This entry covers 6 crystals that contain selenium. Their shear modulus and mean nearest-neighbour distance come from optPBE-vdW calculations run in VASP.

```
crystal,structure,shear modulus (GPa),mean nearest-neighbour distance (Å)
Sc2TeSe2,R3m,18,2.76
Sn4TeSeS6,R3m,22,2.66
ZnAlSbSe,R3m,26,2.55
ZnAlPSe,R3m,37,2.40
Zn3Be2Se4S,I-4m2,34,2.35
ZnAlSeN,R3m,48,2.12
```

As a rule, the mean nearest-neighbour distance goes down as the shear modulus goes up, though not in every case. ZnAlPSe does not fit this tendency. Its shear modulus is higher than that of Zn3Be2Se4S (37 GPa against 34 GPa), yet its mean nearest-neighbour distance is larger (2.40 Å against 2.35 Å). ZnAlSeN has the highest shear modulus in the table, at 48 GPa, and Sc2TeSe2 the lowest, at 18 GPa.